## Table of volume per atom, maximum zone-centre phonon frequency without LO shift, formation energy and lattice parameter c, crystals of space group I422

Calculated volume per atom, maximum zone-centre phonon frequency without LO shift, formation energy and lattice parameter c for 6 crystals of space group I422 follow. Method: PBEsol, program: Quantum ESPRESSO 7.5.

```
crystal   volume per atom (Å³)  max. phonon at Γ, no LO shift (cm⁻¹)  formation energy (eV/atom)  c (Å)
SrMgO4                   11.46                                 886.2                     −1.5576   6.10
SrCaO4                   12.39                                 874.8                     −1.8916   6.31
BaSrO4                   14.84                                 863.0                     −1.7832   6.79
Al2PbTe4                 30.88                                 336.5                     −0.3722   6.64
SrAl2Te4                 31.87                                 342.9                     −0.8041   6.63
BaAl2Te4                 33.99                                 344.0                     −0.8527   6.64
```

Of all entries, SrMgO4 shows the highest maximum zone-centre phonon frequency without LO shift (886.2 cm⁻¹) and Al2PbTe4 the lowest (336.5 cm⁻¹). Crystals with a higher maximum zone-centre phonon frequency without LO shift mostly have a lower formation energy.

Compare SrMgO4 and SrCaO4: maximum zone-centre phonon frequency without LO shift is 886.2 cm⁻¹ and 874.8 cm⁻¹, formation energy is −1.5576 eV/atom and −1.8916 eV/atom. So SrMgO4 has the higher maximum zone-centre phonon frequency without LO shift but the higher formation energy. For the 3 crystals that contain tellurium, the mean maximum zone-centre phonon frequency without LO shift comes to 341.1 cm⁻¹. The other crystals give 874.7 cm⁻¹.